For each of 9 crystals of space group I4mm, we calculated the minimum direct gap, formation energy and volume per atom with PBEsol, using GPAW 26.7.0, and the results are collected in the table below.

| crystal | minimum direct gap (eV) | formation energy (eV/atom) | volume per atom (Å³) |
|---|---|---|---|
| SrCaTi2O6 | 2.0 | −3.20 | 11.76 |
| BaBiBrO2 | 2.3 | −1.93 | 22.14 |
| BaSrTi2O6 | 1.8 | −3.20 | 12.31 |
| ZrTiGe2O6 | 2.5 | −2.27 | 13.10 |
| W3MoO12 | 0.3 | −2.13 | 13.90 |
| HfWO5 | 1.5 | −2.56 | 19.26 |
| TiWO5 | 0.7 | −2.41 | 17.33 |
| HfSnPb2O6 | 2.6 | −2.02 | 13.90 |
| KNaMgF4 | 6.3 | −3.06 | 13.75 |

The volume per atom is largest for BaBiBrO2 (22.14 Å³) and smallest for SrCaTi2O6 (11.76 Å³). As a rule, though not without exceptions, the crystals whose formation energy is higher also have a larger volume per atom. W3MoO12 and HfWO5 are an example that does not fit. Although the formation energy of W3MoO12 is higher (−2.13 eV/atom, versus −2.56 eV/atom for HfWO5), its volume per atom is smaller (13.90 Å³, versus 19.26 Å³).